# Silicon-doped crystals: maximum atomic spin moment, change in volume per atom and distance to the site's neighbours

Here are maximum atomic spin moment, change in volume per atom and distance to the site's neighbours for 6 silicon-doped crystals. The calculations used PBEsol and were carried out in the unnamed plane-wave code.

| crystal | crystal structure | defect | max. spin moment of an atom (μB) | change in volume (%) | mean distance to neighbours (Å) |
|---|---|---|---|---|---|
| AlGa7N8 | Cm | Si-doped, cell of 48 atoms | 0.158 | 3.1 | 2.25 |
| Al2GaInN4 | P-42m | Si-doped, cell of 32 atoms | 0.150 | 4.7 | 2.32 |
| Fe2CoGe | F-43m | Si-doped, cell of 32 atoms | 2.701 | -0.6 | 2.40 |
| GaFe3 | Cu3Au type | Si-doped, cell of 32 atoms | 2.348 | -0.6 | 2.52 |
| Ca2NCl | R-3m | Si-doped, cell of 28 atoms | 0.309 | 5.7 | 2.74 |
| EuAl2GaAs | P3m1 | Si-doped, cell of 30 atoms | 6.683 | -0.6 | 2.79 |

The maximum atomic spin moments mostly follow the distances to the site's neighbours. A crystal with a larger distance to the site's neighbours usually has a larger maximum atomic spin moment. Compare Si-doped Ca2NCl with Si-doped Fe2CoGe. The distance to the site's neighbours of Si-doped Ca2NCl, 2.74 Å, is larger than the 2.40 Å of Si-doped Fe2CoGe. The maximum atomic spin moment of Si-doped Ca2NCl, 0.309 μB, is smaller than the 2.701 μB of Si-doped Fe2CoGe. This goes against the tendency. The distance to the site's neighbours ranges from 2.25 Å for Si-doped AlGa7N8 to 2.79 Å for Si-doped EuAl2GaAs.